Table of elastic constant C33, mean nearest-neighbour distance and maximum zone-centre phonon frequency without LO shift for crystals that contain indium

Below are SevenNet-0+D3(BJ) values of elastic constant C33, mean nearest-neighbour distance and maximum zone-centre phonon frequency without LO shift for 17 crystals that contain indium, all calculated with SevenNet.

```
crystal,structure,C33 (GPa),mean nearest-neighbour distance (Å),"max. phonon at Γ, no LO shift (cm⁻¹)"
GaInSe2,P-6m2,43.47,2.5592,265.28
Ga5In2N7,I-4m2,229.05,1.9931,633.53
YGa2InO6,P-3m1,238.02,2.0074,669.29
Ga7InSe7S,P3m1,45.40,2.4701,296.66
InS,P6_3/mmc,55.02,2.5309,306.55
GaIn4P5,R3m,107.42,2.4890,352.20
GaIn3Se3S,P3m1,47.55,2.5826,272.15
La2TiInO6,R-3,182.80,2.1082,529.40
In3As2P,I-4m2,76.94,2.5960,302.48
InSb3Te4Se2,R3m,51.98,2.9308,173.86
Al2GaInO6,P-6m2,265.78,1.9801,834.44
InSe,R3m,21.95,2.6634,235.00
ScIn3O6,R3,197.23,2.1165,582.93
ScInN2,I4_1/amd,302.39,2.2482,459.88
ScAlInN3,P3m1,376.53,2.1726,634.11
AlGaIn2O6,R-3,192.00,1.9691,655.03
AlIn3O6,R3,212.64,2.0076,614.21
```

Across the table, a higher maximum zone-centre phonon frequency without LO shift and a higher elastic constant C33 generally occur together. Exceptions exist. One is AlGaIn2O6, whose maximum zone-centre phonon frequency without LO shift of 655.03 cm⁻¹ is higher than the 459.88 cm⁻¹ of ScInN2, while its elastic constant C33 of 192.00 GPa is lower than the 302.39 GPa of ScInN2.

The mean elastic constant C33 is 302.66 GPa among the 3 crystals that contain nitrogen and 124.16 GPa among the rest. The maximum zone-centre phonon frequency without LO shift of Ga5In2N7 (633.53 cm⁻¹) is close to that of ScAlInN3 (634.11 cm⁻¹), yet their elastic constant C33 values differ clearly (229.05 GPa and 376.53 GPa).